Crystals that contain cobalt: Fermi velocity and net spin moment per atom from calculation

Using RPBE as implemented in GPAW, we computed the Fermi velocity and net spin moment per atom of 13 crystals that contain cobalt, and the table shows them side by side. The structures themselves come from an earlier relaxation with PBE.

| crystal | structure | mean Fermi velocity (×10⁵ m/s) | net moment per atom (μB) |
|---|---|---|---|
| TiCoCu2 | Pmmm | 3.2 | 0.1 |
| CoCu2Pt | Cmmm | 2.8 | 0.5 |
| VCo2Si | Heusler | 2.1 | 0.7 |
| VCo2Sn | Heusler | 1.7 | 0.8 |
| AlCo2Cu | P3m1 | 2.7 | 0.8 |
| InCo2Cu | P3m1 | 2.9 | 0.8 |
| Co2CuAg | P3m1 | 4.7 | 0.8 |
| CrCo2Si | Heusler | 2.0 | 1.0 |
| Co2RuSi | Heusler | 2.9 | 1.0 |
| MnCo2Si | Heusler | 5.1 | 1.2 |
| CoRh | WC type | 3.6 | 1.3 |
| FeCo2Si | Heusler | 3.2 | 1.4 |
| FeCo3 | P-6m2 | 2.6 | 1.8 |

At the top stands FeCo3, whose net spin moment per atom of 1.8 μB is the largest in the table. At the other end lies TiCoCu2, at 0.1 μB. Knowing the Fermi velocity of a crystal here says little about its net spin moment per atom.